**Calculated mean nearest-neighbour distance, lattice parameter b, band gap and maximum zone-centre phonon frequency without LO shift of crystals of space group Pnma that contain bromine**

The table below lists the mean nearest-neighbour distance, lattice parameter b, band gap and maximum zone-centre phonon frequency without LO shift of 7 crystals of space group Pnma that contain bromine, as calculated with r2SCAN in the unnamed code.

| crystal | mean nearest-neighbour distance (Å) | b (Å) | band gap (eV) | max. phonon at Γ, no LO shift (cm⁻¹) |
|---|---|---|---|---|
| BiBrO | 2.459 | 3.913 | 3.129 | 497 |
| CsGeBr3 | 2.894 | 4.270 | 2.888 | 211 |
| CsSnBr3 | 3.018 | 4.503 | 2.837 | 189 |
| CsPbBr3 | 3.116 | 4.611 | 3.282 | 148 |
| CsSrBr3 | 3.152 | 4.664 | 5.069 | 178 |
| BaBr2 | 3.291 | 4.990 | 4.803 | 132 |
| CsBaBr3 | 3.300 | 5.009 | 5.023 | 146 |

Of the crystals in the table, CsBaBr3 has the largest mean nearest-neighbour distance, at 3.300 Å, and BiBrO the smallest, at 2.459 Å. Arranged by lattice parameter b, the crystals keep the same order that they have when arranged by mean nearest-neighbour distance.